Take 9 films with (11-20) faces. Their surface energy, ionisation energy, band gap and mean nearest-neighbour distance, as listed below, were obtained from PBEsol calculations in VASP 6.6.1.

```
crystal           crystal structure    film  surface energy (J/m²)  ionisation energy (eV)  band gap (eV)  mean nearest-neighbour distance (Å)
SnC(11-20)                     P3m1   3.5 Å                   0.85                    4.08          0.198                               1.8446
ZnGeN2(11-20)                   R3m   8.0 Å                   1.31                    5.49          0.433                               1.8461
TaCuO3(11-20)                  R-3c   5.2 Å                   0.92                    5.69          2.003                               1.8747
HfSiC2(11-20)                P6_3mc   8.4 Å                   1.68                    3.68          0.538                               1.9080
ZnHgSeS(11-20)                 P3m1   4.1 Å                   0.23                    5.94          2.094                               2.3289
AlGaInAs3(11-20)               P3m1   6.2 Å                   0.68                    5.13          0.285                               2.4758
ZnHgTeSe(11-20)                P3m1  12.9 Å                   0.22                    5.27          0.663                               2.5154
Cs2O(11-20)                    R-3m   4.1 Å                   0.14                    2.15          0.914                               2.6158
MgHgTe2(11-20)                  R3m   9.2 Å                   0.26                    5.38          1.299                               2.7564
```

Now compare the surface energy with the mean nearest-neighbour distance. Crystals whose surface energy is higher mostly have a smaller mean nearest-neighbour distance. This is a tendency, not a strict rule. Not every pair follows this. For HfSiC2(11-20), the surface energy is 1.68 J/m², above the 0.85 J/m² of SnC(11-20). But the mean nearest-neighbour distance of HfSiC2(11-20) is 1.9080 Å, which is larger than the 1.8446 Å of SnC(11-20). Group the crystals. The 3 that contain mercury have a mean surface energy of 0.24 J/m². The remaining ones have a mean of 0.93 J/m². HfSiC2(11-20) has the highest surface energy here, 1.68 J/m². Cs2O(11-20) has the lowest, 0.14 J/m².